### Crystals of three elements: formation energy, density and net spin moment per atom

For 9 crystals of three elements, the formation energy, density and net spin moment per atom were calculated with r2SCAN using the unnamed code, and the results are collected in the table below. Unlike the other columns, the mean atomic mass was not calculated. It is fixed by the formula of each crystal.

```
crystal,structure,formation energy (eV/atom),density (g/cm³),mean atomic mass (u),net moment per atom (μB)
Mg2VO3,Immm,-2.715,4.299,24.6,0.00
MnCd3Se4,Pmm2,-0.808,5.275,88.5,0.00
Zr3VO8,Pm-3m,-3.270,5.979,37.7,0.08
Ti3WO8,Immm,-2.980,5.900,38.0,0.16
CoNiSe2,R-3m,-0.038,6.336,68.9,0.19
Zn2Ni5Cu,I4/mmm,-0.090,9.102,61.0,0.23
BaReF6,R-3m,-3.117,6.090,54.7,0.38
GdGaO3,R3c,-2.900,8.157,55.0,1.40
FeCo4Ni4,I4/mmm,-0.031,9.044,58.5,1.43
```

As the net spin moment per atom becomes larger, the density mostly becomes higher too, with some exceptions. GdGaO3 and Zn2Ni5Cu go against this tendency. The net spin moment per atom is larger for GdGaO3 (1.40 μB) than for Zn2Ni5Cu (0.23 μB), whereas the density of GdGaO3, 8.157 g/cm³, is lower than that of Zn2Ni5Cu, 9.102 g/cm³.